Table of shear modulus, volume per atom, bulk modulus and Poisson's ratio for crystals that contain hafnium

The shear modulus, volume per atom, bulk modulus and Poisson's ratio of 8 crystals that contain hafnium were obtained from PET-OMat-S calculations run in UPET, and the results are tabulated here.

\begin{tabular}{lrrrr}
\hline
crystal & shear modulus (GPa) & volume per atom (Å³) & bulk modulus (GPa) & Poisson's ratio \\
\hline
Zr2Hf2NbN5 (Cm) & 122.3 & 11.73 & 253.45 & 0.292 \\
Hf2NbFeO8 (Cmm2) & 90.6 & 12.17 & 195.32 & 0.299 \\
LaHfN2 (P4/mmm) & 101.6 & 14.99 & 175.32 & 0.257 \\
HfNiN2 (I4\_1/amd) & 64.1 & 10.56 & 162.02 & 0.325 \\
KHf2FeO6 (Pmmm) & 55.7 & 14.52 & 141.64 & 0.326 \\
HfTiSi2Ge2 (F222) & 84.3 & 16.21 & 121.68 & 0.218 \\
ScHf2V (Pmm2) & 21.1 & 20.63 & 77.99 & 0.376 \\
MgHfHg6 (P-6m2) & 6.2 & 22.20 & 59.38 & 0.449 \\
\hline
\end{tabular}

The highest Poisson's ratio in the table, 0.449, was found for MgHfHg6. The lowest, 0.218, was found for HfTiSi2Ge2. Where the shear modulus was higher, the Poisson's ratio was usually lower. Zr2Hf2NbN5 and HfTiSi2Ge2 went against this. With a shear modulus of 122.3 GPa, Zr2Hf2NbN5 exceeded HfTiSi2Ge2, at 84.3 GPa, yet the Poisson's ratio of Zr2Hf2NbN5 was 0.292 and thus higher than the 0.218 of HfTiSi2Ge2.